Calculations with PBE in SIESTA provided the surface energy, work function and density of states near the Fermi level of the 10 films with (101) faces collected in the following table.

\begin{tabular}{lrrrrr}
\hline
crystal & crystal structure & film & surface energy (J/m²) & work function (eV) & DOS within 0.2 eV of the Fermi level (states/eV per atom) \\
\hline
CoNiSi4(101) & P4/mmm & 12.4 Å & 1.4 & 4.86 & 0.27 \\
ZnPd(101) & P4/mmm & 13.3 Å & 1.4 & 4.41 & 0.28 \\
YCo2B2(101) & I4/mmm & 6.6 Å & 2.6 & 4.60 & 0.49 \\
TaSi2(101) & I4/mmm & 9.1 Å & 2.2 & 4.67 & 0.51 \\
ZnIn2(101) & I4/mcm & 4.4 Å & 0.6 & 3.78 & 0.59 \\
CuO(101) & P4\_2/mmc & 12.6 Å & 0.8 & 5.59 & 0.60 \\
CrSb2(101) & I4/mcm & 4.3 Å & 0.3 & 3.92 & 0.61 \\
CaCo2Ge2(101) & I4/mmm & 11.1 Å & 1.6 & 4.20 & 0.70 \\
Ta2Co(101) & I4/mcm & 7.7 Å & 3.0 & 3.88 & 1.13 \\
CuRh2(101) & I4/mcm & 3.7 Å & 1.7 & 4.43 & 1.61 \\
\hline
\end{tabular}

No evident connection between the density of states near the Fermi level and the surface energy can be discerned in these data.